Table of volume per atom, formation energy and maximum zone-centre phonon frequency without LO shift for crystals of three elements

Calculations with SevenNet-0 in SevenNet yield the volume per atom, formation energy and maximum zone-centre phonon frequency without LO shift of the 9 crystals of three elements in the table.

```
crystal   structure  volume per atom (Å³)  formation energy (eV/atom)  max. phonon at Γ, no LO shift (cm⁻¹)
Li3TaO4      I4/mmm                 9.323                     −2.4769                                   675
MgZnF4         Cmmm                11.776                     −2.8920                                   484
GeTeO4         Cmmm                12.181                     −1.1645                                   592
ZnCdF4     I4_1/amd                12.219                     −2.1365                                   405
InCuO          Aem2                17.175                     −0.5427                                   674
CuAg2Sn     Heusler                17.953                      0.0853                                   129
GaInS2         I222                23.924                     −0.4549                                   333
AlIn4As5        I-4                28.305                     −0.2848                                   286
Ba2IN          R-3m                32.397                     −1.1541                                   285
```

The volume per atom and the maximum zone-centre phonon frequency without LO shift tend to move in opposite directions across the table. An exception is InCuO: its volume per atom is larger than that of MgZnF4 (17.175 Å³ against 11.776 Å³), yet its maximum zone-centre phonon frequency without LO shift is higher (674 cm⁻¹ against 484 cm⁻¹).